Below are 14 crystals of space group P31m that contain phosphorus with their lattice parameter c and longitudinal speed of sound. All values come from PBEsol calculations run in VASP 6.6.1.

| crystal | c (Å) | longitudinal speed of sound (km/s) |
|---|---|---|
| Al6PN5 | 5.1700 | 9.841 |
| B6SbP5 | 5.4060 | 9.610 |
| Al5GaP2N4 | 5.4631 | 8.459 |
| Al6P5N | 6.0926 | 8.108 |
| Mg3Si2GeP3N3 | 6.0122 | 7.067 |
| Al5InP6 | 6.4159 | 6.991 |
| Mg3SiGe2P3N3 | 6.0552 | 6.611 |
| B6Sb5P | 5.9410 | 6.452 |
| Al6SbAs3P2 | 6.5902 | 5.996 |
| Al6Sb2As3P | 6.7322 | 5.500 |
| Al3Ga3SbAs3P2 | 6.5794 | 5.449 |
| Al3Ga3Sb2As3P | 6.7133 | 5.072 |
| Al3In3SbAs3P2 | 6.8332 | 4.836 |
| Zn6P3I2Br | 7.0926 | 3.312 |

Of all entries, Al6PN5 reaches the highest longitudinal speed of sound with 9.841 km/s, while Zn6P3I2Br stays at 3.312 km/s, the lowest value listed. Sorting by lattice parameter c roughly reverses the order by longitudinal speed of sound: a larger lattice parameter c mostly goes with a lower longitudinal speed of sound. Al6P5N goes against this tendency. Its lattice parameter c is larger than that of B6Sb5P (6.0926 Å against 5.9410 Å), yet its longitudinal speed of sound is higher (8.108 km/s against 6.452 km/s).